Band gap, volume per atom and density for a set of crystals of space group I-4

I run r2SCAN calculations in the unnamed code for 8 crystals of space group I-4, and the table shows the resulting band gap, volume per atom and density. The column with the mean atomic mass needs no calculation beyond the formula.

<table>
<tr><th>crystal</th><th>band gap (eV)</th><th>mean atomic mass (u)</th><th>volume per atom (Å³)</th><th>density (g/cm³)</th></tr>
<tr><td>In2HgTe4</td><td>0.970</td><td>134.4</td><td>36.3</td><td>6.15</td></tr>
<tr><td>ZnCdSi2As4</td><td>1.297</td><td>66.7</td><td>22.7</td><td>4.88</td></tr>
<tr><td>CaAlGaSe4</td><td>3.053</td><td>64.7</td><td>26.9</td><td>3.99</td></tr>
<tr><td>Hf2NbVO8</td><td>0.882</td><td>52.4</td><td>10.7</td><td>8.11</td></tr>
<tr><td>SrCaTiPbO6</td><td>2.286</td><td>47.9</td><td>12.9</td><td>6.18</td></tr>
<tr><td>SiGe2SnN4</td><td>0.000</td><td>43.5</td><td>14.0</td><td>5.17</td></tr>
<tr><td>CsAs4F13</td><td>5.848</td><td>37.8</td><td>16.9</td><td>3.70</td></tr>
<tr><td>LiH2N</td><td>3.885</td><td>5.7</td><td>7.8</td><td>1.22</td></tr>
</table>

I see a tendency for the mean atomic mass to be higher in crystals whose volume per atom is larger. Compare CsAs4F13 with Hf2NbVO8. The volume per atom is 16.9 Å³ for CsAs4F13 and 10.7 Å³ for Hf2NbVO8. The mean atomic mass is 37.8 u and 52.4 u. So CsAs4F13 has the larger volume per atom and yet the lower mean atomic mass. The volume per atom ranges from 7.8 Å³ for LiH2N up to 36.3 Å³ for In2HgTe4. This kind of calculation leaves open whether each of these crystals can be made, and a few of them exist only on paper.